For 12 crystals that contain oxygen, mean nearest-neighbour distance and minimum direct gap were calculated with PBE, using VASP.

| crystal | structure | mean nearest-neighbour distance (Å) | minimum direct gap (eV) |
|---|---|---|---|
| TiFe2O5 | Cmcm | 1.9277 | 0.7 |
| Mg2ZnHgO4 | Amm2 | 2.0143 | 0.7 |
| AgNbO3 | P4/mbm | 2.1126 | 1.0 |
| HfWO5 | I4mm | 1.8795 | 1.6 |
| LaMgTlMoO6 | F-43m | 2.1261 | 1.7 |
| MgO2 | R-3m | 1.6959 | 2.3 |
| CaZrSeO2 | Amm2 | 2.3710 | 2.5 |
| KLiO | half-Heusler | 2.5381 | 2.6 |
| LaNbGe2O6 | Amm2 | 1.9358 | 3.1 |
| LuYSc2O6 | I-42m | 2.1047 | 3.1 |
| Ba2LaTaO6 | Fm-3m | 2.2647 | 3.5 |
| SiGeO4 | Ima2 | 1.6591 | 3.9 |

Here the mean nearest-neighbour distance says little about the minimum direct gap. For LaMgTlMoO6 and LuYSc2O6 the mean nearest-neighbour distance is close, 2.1261 Å and 2.1047 Å, while the minimum direct gap is clearly apart, 1.7 eV and 3.1 eV.